What follows is a table of 13 crystals of space group P4/mmm together with their degree of spin polarisation near the Fermi level, net spin moment per atom and density of states near the Fermi level, each value calculated with LDA in CP2K. Before these calculations, the crystal structures had been relaxed with a different method, PBEsol.

| crystal | degree of spin polarisation (%) | net moment per atom (μB) | DOS within 0.2 eV of the Fermi level (states/eV per atom) |
|---|---|---|---|
| GaFe2Co3 | 22 | 1.631 | 0.4 |
| Mn2ZnAl | 53 | 1.320 | 0.7 |
| MnAl | 43 | 1.180 | 0.6 |
| Mn3Cu5Ag2 | 49 | 1.113 | 0.6 |
| MgMnO2 | 45 | 0.846 | 0.3 |
| LaMnZn2 | 14 | 0.839 | 0.8 |
| MnCu3N | 55 | 0.618 | 0.4 |
| ScVCu2 | 14 | 0.399 | 1.0 |
| Fe2Mo2N | 27 | 0.244 | 0.9 |
| TiAl4Ag2Mo | 11 | 0.217 | 0.7 |
| TiVFe2 | 59 | 0.181 | 0.9 |
| Al2CoAg | 1 | 0.118 | 0.4 |
| La2NiSiO6 | 57 | 0.054 | 0.2 |

Among all entries, ScVCu2 shows the highest density of states near the Fermi level and La2NiSiO6 the lowest density of states near the Fermi level, with values of 1.0 states/eV per atom and 0.2 states/eV per atom respectively. Sorting the table by density of states near the Fermi level does not bring the degree of spin polarisation near the Fermi level into any recognisable order.